Density and refractive index at 589 nm of crystals that contain copper

Here we look at 18 crystals that contain copper. For each one, the density and refractive index at 589 nm were computed with PBEsol, using GPAW, and the results are collected in the table.

```
crystal       structure  density (g/cm³)  refractive index at 589 nm
Cu2HgSnTe4          I-4             6.75                        3.33
Cu2HgGeTe3S          Cm             6.59                        3.25
CuSiBiS             R3m             6.10                        4.14
Cu2HgGeTeS3          Cm             6.02                        3.20
CuBSe2            I-42d             5.81                        3.90
InCuSe2           P-4m2             5.79                        2.88
Cu2HgGeS4         I-42m             5.58                        3.02
GaCuSe2           I-42d             5.57                        3.11
In4Cu4Se5S3        Imm2             5.48                        2.95
CuBSeS       I2_12_12_1             5.08                        3.66
AlCuO2         P6_3/mmc             5.07                        2.75
Cu2GeS3              Cc             4.53                        3.09
Cu2GeS3              Cm             4.47                        2.99
CuSiAsS             R3m             4.37                        3.88
CuBS2             I-42d             4.15                        3.38
YCuS2             P-4m2             4.00                        3.62
Sc2CuAgS4           I-4             3.73                        3.81
ScCuS2            I-42d             3.52                        3.95
```

If you look for a link between refractive index at 589 nm and density here, you will not find a clear one. The highest refractive index at 589 nm belongs to CuSiBiS (4.14), the lowest to AlCuO2 (2.75).

Keep in mind that such calculations cannot show whether every one of these crystals can be made, and some are known only on paper.